**Results for crystals that contain oxygen: density and volume per atom**

Below are calculated values of the density and volume per atom for 9 crystals that contain oxygen. The method is SevenNet-l3i5, and the program is SevenNet. The mean atomic mass in the table was not calculated. It is taken from the formula.

| crystal | structure | density (g/cm³) | volume per atom (Å³) | mean atomic mass (u) |
|---|---|---|---|---|
| ZrTiO4 | P2_12_12 | 4.779 | 11.8 | 34 |
| MgZn3O4 | I-42m | 4.778 | 12.4 | 36 |
| TeSeO6 | R-3 | 5.697 | 11.0 | 38 |
| La2YAl3O9 | P-3m1 | 6.053 | 10.8 | 39 |
| MoTeO6 | Pmm2 | 4.636 | 14.3 | 40 |
| Ca3WO6 | R-3 | 4.607 | 14.4 | 40 |
| Sr2CaSn3O9 | P4/mmm | 5.761 | 13.7 | 48 |
| Sr4NbBiO8 | C2/m | 5.504 | 16.8 | 56 |
| CdHgO2 | P4/nmm | 9.968 | 14.4 | 86 |

The table shows a link between the two properties. A higher mean atomic mass mostly comes with a larger volume per atom. The tendency fails for La2YAl3O9 and ZrTiO4. Of the two, La2YAl3O9 has the higher mean atomic mass, with 39 u against 34 u. But the volume per atom of La2YAl3O9 is smaller: 10.8 Å³ against 11.8 Å³. The volume per atom ranges from 10.8 Å³ for La2YAl3O9 to 16.8 Å³ for Sr4NbBiO8.